# Exercise on crystals of space group P4/nmm that contain sulfur: density and lattice parameter a

For this exercise we calculated the density and lattice parameter a of 6 crystals of space group P4/nmm that contain sulfur with PBE, using GPAW 26.7.0, and collected the results in the table. The mean atomic mass is included for comparison. It is taken from the formula and does not depend on the calculations.

```
crystal	density (g/cm³)	mean atomic mass (u)	a (Å)
CeAsS	6.23	82.4	3.945
ZrS	5.72	61.6	3.604
BaNiS2	4.92	65.0	4.422
ZrSiS	4.91	50.5	3.550
FeS	4.70	44.0	3.129
TiS	4.04	40.0	3.314
```

In most cases, the crystal with the higher mean atomic mass also has the larger lattice parameter a. A counterexample is found in CeAsS and BaNiS2: 82.4 u against 65.0 u in mean atomic mass, so CeAsS has the higher mean atomic mass, but 3.945 Å against 4.422 Å in lattice parameter a, so its lattice parameter a is smaller. The lattice parameter a is largest for BaNiS2, at 4.422 Å, and smallest for FeS, at 3.129 Å.